The following table gathers 12 crystals that contain arsenic, together with their band gaps as calculated at the evGW@r2SCAN level in VASP 6.6.1. All calculations start from structures that were relaxed with HSE06 in a previous step. Only the mean atomic mass stands apart here, as it is obtained from the formula and not from the calculations.

| crystal | structure | band gap (eV) | mean atomic mass (u) |
|---|---|---|---|
| Sc3AlGa4As8 | Pm | 1.63 | 65.0 |
| Ga4SbAs3 | Cmc2_1 | 1.05 | 78.2 |
| ZnSnAsP | I2_12_12_1 | 1.18 | 72.5 |
| Cd2Sn2AsP3 | C2 | 0.85 | 78.8 |
| ZnSnAs2 | I-42d | 0.67 | 83.5 |
| AlGa4In3As8 | Pm | 0.78 | 78.1 |
| Sc2AlGa4InAs8 | Pm | 1.35 | 69.4 |
| ScAlGa4In2As8 | Pm | 1.04 | 73.7 |
| GaInAsP | Pmm2 | 1.23 | 72.6 |
| Ga4SbAs3 | P6_3mc | 1.05 | 78.2 |
| GaInAsP | I-4m2 | 1.10 | 72.6 |
| ZnGeAs2 | I-42d | 1.14 | 72.0 |

There is a general tendency in the table for the band gap to decrease as the mean atomic mass increases. Not every pair follows the trend. Compare GaInAsP (Pmm2) and ZnGeAs2: the mean atomic mass is 72.6 u for GaInAsP (Pmm2) and 72.0 u for ZnGeAs2, while the band gap is 1.23 eV and 1.14 eV, so here the band gap is larger for the crystal whose mean atomic mass is higher. Averaged over the 3 crystals that contain scandium, the band gap comes to 1.34 eV, compared with 1.01 eV for the rest of the table.